## Mean nearest-neighbour distance and formation energy for a set of crystals of three elements

Calculations with SevenNet-0 in SevenNet were carried out for 7 crystals of three elements, and the resulting mean nearest-neighbour distance and formation energy are collected in the table.

```
crystal	mean nearest-neighbour distance (Å)	formation energy (eV/atom)
AlCuF4 (R-3m)	1.99	-2.318
SnSiO4 (P-42_1m)	1.84	-2.053
SmCuO3 (cubic perovskite)	2.06	-1.906
GaInO3 (Cm)	1.96	-1.658
ScAuGe (P6_3mc)	2.69	-0.751
TiSiGe (P2/c)	2.59	-0.509
NaAg4Sn2 (R-3m)	2.89	-0.088
```

In terms of formation energy, NaAg4Sn2 comes out on top with -0.088 eV/atom, and AlCuF4 at the bottom with -2.318 eV/atom. Where a crystal has a larger mean nearest-neighbour distance than another, its formation energy is in most cases higher as well.

Exceptions exist, such as AlCuF4 compared with SnSiO4. The mean nearest-neighbour distance of AlCuF4 (1.99 Å) is larger than that of SnSiO4 (1.84 Å), but its formation energy (-2.318 eV/atom) is lower than -2.053 eV/atom. The 3 crystals that contain oxygen have a mean formation energy of -1.872 eV/atom. For the remaining crystals it is -0.916 eV/atom.